Calculated values of the densities of states near the Fermi level are given below for 6 crystals that contain yttrium. They were obtained with WC, using GPAW. The crystal structures had been relaxed beforehand with PBE. The mean atomic mass is included for comparison. It is obtained from the formula rather than from the calculations.

| crystal | DOS within 0.2 eV of the Fermi level (states/eV per atom) | mean atomic mass (u) |
|---|---|---|
| Y4InPd4Bi (P4/m) | 0.64 | 110.51 |
| YSb (rock salt) | 0.15 | 105.33 |
| Y4Pd4SiBi (P4/m) | 0.60 | 101.84 |
| Y4AlPd4Bi (P4/m) | 0.57 | 101.73 |
| YGa5Co (P4/mmm) | 0.29 | 70.92 |
| YAlNi (P-62m) | 0.77 | 58.19 |

Among the crystals listed, YAlNi has the highest density of states near the Fermi level, at 0.77 states/eV per atom, whereas the lowest density of states near the Fermi level, 0.15 states/eV per atom, belongs to YSb. The values of the density of states near the Fermi level are scattered without apparent order when they are set against the mean atomic mass.